### Maximum shift of a host atom and gap between filled and empty levels of sulfur vacancies

The table below lists the maximum shift of a host atom and gap between filled and empty levels of 16 sulfur vacancies, calculated with PBEsol in GPAW.

```
crystal     crystal structure                                                              defect  max. shift of a host atom (Å)  gap between filled and empty levels (eV)
HfSiS                  P4/nmm  S vacancy, −1% biaxial strain in the (001) plane, cell of 23 atoms                           0.05                                     0.000
SrBiS2F                     –                    S vacancy (5-fold site), sheet, cell of 19 atoms                           0.88                                     0.000
Zr2HfS6                 P-3m1            S vacancy (next to 1 Hf, 3 S and 3 Zr), cell of 35 atoms                           0.66                                     0.000
Pb2TeS                 P4/mmm                                         S vacancy, cell of 31 atoms                           0.20                                     0.000
PbS                 rock salt                                         S vacancy, cell of 31 atoms                           0.07                                     0.000
Sn4Se3S5                   Cm                           S vacancy (site 2 of 3), cell of 23 atoms                           0.61                                     0.000
ZrS2                        –                                  S vacancy, sheet, cell of 35 atoms                           0.39                                     0.000
Hf2Sn2SeS7                 Cm                           S vacancy (site 4 of 5), cell of 23 atoms                           0.44                                     0.000
ZrSnS4                   Imma                 S vacancy (next to 1 Sn and 2 Zr), cell of 23 atoms                           0.41                                     0.000
Zn2TeS                   P3m1                                         S vacancy, cell of 35 atoms                           0.93                                     0.425
AgGaS2                  I-42d                                         S vacancy, cell of 31 atoms                           1.05                                     0.958
Na2S             antifluorite                                         S vacancy, cell of 47 atoms                           0.04                                     1.048
Ga4Se3S                     –                                  S vacancy, sheet, cell of 31 atoms                           0.48                                     1.056
As2S3                       –                    S vacancy (site 1 of 2), sheet, cell of 29 atoms                           0.23                                     1.085
Cd2SeS                  P-4m2  S vacancy, +3% biaxial strain in the (001) plane, cell of 31 atoms                           0.68                                     1.342
LiGaS2                 Pna2_1                           S vacancy (site 1 of 2), cell of 31 atoms                           0.56                                     2.461
```

Across these crystals, knowing the maximum shift of a host atom says little about the gap between filled and empty levels. Of the crystals in the table, the S vacancy in AgGaS2 has the largest maximum shift of a host atom, at 1.05 Å, and the S vacancy in Na2S has the smallest, at 0.04 Å.